Maximum atomic spin moment and density of states near the Fermi level for crystals of space group P-4m2

The table lists the maximum atomic spin moment and density of states near the Fermi level of 6 crystals of space group P-4m2, calculated with r2SCAN in GPAW. Before these calculations, the structures had been relaxed with PBEsol. No calculation is needed for the mean atomic mass, which follows from the formula.

| crystal | mean atomic mass (u) | max. spin moment of an atom (μB) | DOS within 0.2 eV of the Fermi level (states/eV per atom) |
|---|---|---|---|
| Mn2Au3Ir3 | 159.68 | 3.982 | 0.723 |
| Mn2Co3Au3 | 109.70 | 3.856 | 0.522 |
| Mn4Co2SiPb | 71.61 | 3.315 | 0.795 |
| Mn4Co2SiSn | 60.55 | 3.096 | 0.898 |
| Mn4GaCo2Si | 54.43 | 2.738 | 0.834 |
| Na2MnCoAs2 | 51.62 | 3.331 | 0.567 |

Maximum atomic spin moment and density of states near the Fermi level mostly run opposite: a larger maximum atomic spin moment usually means a lower density of states near the Fermi level. This does not hold for Mn2Au3Ir3 and Mn2Co3Au3. The maximum atomic spin moment of Mn2Au3Ir3, 3.982 μB, exceeds the 3.856 μB of Mn2Co3Au3, but the density of states near the Fermi level of Mn2Au3Ir3 is higher: 0.723 states/eV per atom against 0.522 states/eV per atom. Of the crystals, 3 contain silicon. Their mean maximum atomic spin moment is 3.050 μB, against 3.723 μB for the others. The calculations say nothing about whether every one of these crystals can be made. Some have only been described on paper.